This exercise uses 16 films that contain tantalum. Their density of states near the Fermi level and work function come from calculations with PBEsol in SIESTA. All structures were first relaxed. This was done with PBE.

| crystal | crystal structure | film | DOS within 0.2 eV of the Fermi level (states/eV per atom) | work function (eV) |
|---|---|---|---|---|
| TiTaSiGe(010) | Cm | 3.6 Å | 1.0 | 3.9 |
| TiTaN(100) | Cmmm | 7.0 Å | 0.9 | 3.0 |
| Ta2Si(101) | I4/mcm | 5.9 Å | 0.9 | 3.8 |
| TaRuN(100) | P4/nmm | 4.5 Å | 0.9 | 4.0 |
| Ta2NbSi6(001) | C222 | 13.2 Å | 0.7 | 4.2 |
| TaNbN2(10-10) | P-3m1 | 5.1 Å | 0.6 | 4.0 |
| Ta2C(10-10) | CdI2 type | 13.5 Å | 0.6 | 3.2 |
| TaNbCN(100) | Imm2 | 6.0 Å | 0.6 | 3.9 |
| TaNiSi2(100) | Pmn2_1 | 4.1 Å | 0.6 | 4.3 |
| TiTaAl4(010) | Amm2 | 7.9 Å | 0.5 | 4.1 |
| TaC(11-20) | WC type | 6.1 Å | 0.4 | 3.7 |
| TaNbC2(110) | P4/mmm | 9.0 Å | 0.4 | 3.5 |
| TaNb2C3(001) | Immm | 19.0 Å | 0.4 | 3.8 |
| TaNb2CN2(010) | Imm2 | 4.4 Å | 0.4 | 3.2 |
| HfTa2C3(001) | – | 10 Å, Ta at the surface | 0.4 | 4.2 |
| TaSiC2(10-10) | P6_3mc | 13.9 Å | 0.3 | 3.8 |

In this table, knowing the density of states near the Fermi level does not tell us much about the work function. The work function ranges from 3.0 eV for TiTaN(100) to 4.3 eV for TaNiSi2(100).